Density of states near the Fermi level and maximum atomic spin moment of crystals of space group P-6m2 that contain copper

With Quantum ESPRESSO, the density of states near the Fermi level and maximum atomic spin moment were computed at the PBEsol level for 7 crystals of space group P-6m2 that contain copper, which are collected in the following table. The column for the mean atomic mass is derived from the chemical formula of each crystal.

```
crystal,mean atomic mass (u),DOS within 0.2 eV of the Fermi level (states/eV per atom),max. spin moment of an atom (μB)
CoCu3,62.4,0.6,1.63
Co2CuAg,72.3,1.0,1.77
CoCu6Pt,79.4,0.9,1.56
CoNi2Cu,60.0,1.1,1.78
NiCu9,63.1,0.4,0.00
CoCuPt2,128.2,1.0,1.98
LaNi4Cu,72.9,0.9,0.20
```

Of all entries, CoCuPt2 has the largest maximum atomic spin moment, at 1.98 μB, and NiCu9 the smallest, at 0.00 μB. The maximum atomic spin moment and the density of states near the Fermi level largely increase together: the higher the density of states near the Fermi level, the larger the maximum atomic spin moment in most cases. One deviation is found for LaNi4Cu and CoCu3. The density of states near the Fermi level is 0.9 states/eV per atom for LaNi4Cu and 0.6 states/eV per atom for CoCu3, while the maximum atomic spin moment is 0.20 μB and 1.63 μB, so the maximum atomic spin moment of LaNi4Cu is smaller despite its higher density of states near the Fermi level.